## Shear modulus and effective electron mass in a set of crystals that contain germanium

The shear modulus and effective electron mass shown here for 10 crystals that contain germanium were obtained by calculation, with r2SCAN+D3(BJ) as the method and VASP as the program.

| crystal | shear modulus (GPa) | electron mass (mₑ) |
|---|---|---|
| SiGeBi2Te6 (P31m) | 13 | 0.214 |
| La2GeI2 (R-3m) | 14 | 0.457 |
| La2GeBr2 (R-3m) | 15 | 0.435 |
| La2GeCl2 (R-3m) | 15 | 0.420 |
| GeS2 (P4_2/nmc) | 15 | 0.242 |
| SiGe3S8 (I-42m) | 21 | 0.341 |
| SiGeS4 (I4_1/a) | 21 | 0.395 |
| Si3GeS8 (I-42m) | 22 | 0.583 |
| AlGePS (P3m1) | 24 | 0.488 |
| MgGeAs2 (I-42d) | 30 | 0.111 |

Of all the crystals listed, Si3GeS8 has the largest effective electron mass (0.583 mₑ) and MgGeAs2 the smallest (0.111 mₑ). We see no systematic link between the shear modulus and the effective electron mass among these crystals.